Computed volume per atom and density of crystals that contain arsenic

Using UPET with PET-OMAD-S, we calculated the volume per atom and density of 12 crystals that contain arsenic, and the results are collected in the table.

\begin{tabular}{lrr}
\hline
crystal & volume per atom (Å³) & density (g/cm³) \\
\hline
Au5As (R32) & 17.2 & 17.02 \\
Y2TaAsO8 (Cm) & 12.1 & 6.42 \\
NiSnAs2 (R3m) & 22.3 & 6.08 \\
Ga2SbAs (Pmn2\_1) & 25.5 & 5.48 \\
Ga3SbAs2 (C2) & 24.5 & 5.43 \\
Al7GaAs8 (C2/m) & 18.2 & 4.90 \\
Al3In2Sb2As3 (Cm) & 27.4 & 4.73 \\
Al4BiAs3 (P-4m2) & 24.9 & 4.52 \\
Li4Zn4AsP3 (P-43m) & 15.6 & 4.05 \\
AlGaAsP (Pmm2) & 21.5 & 3.91 \\
Al2AsN (F-43m) & 16.3 & 3.65 \\
NaBeAs (P6\_3/mmc) & 18.6 & 3.19 \\
\hline
\end{tabular}

Among all entries, Al3In2Sb2As3 shows the largest volume per atom (27.4 Å³) and Y2TaAsO8 the smallest (12.1 Å³). Comparing density with volume per atom across the entries reveals no clear pattern. In g/cm³, density equals 1.6605 times the mean atomic mass in u divided by the volume per atom in Å³. Mean volume per atom: 25.8 Å³ for the 3 crystals that contain antimony, 18.5 Å³ for the others.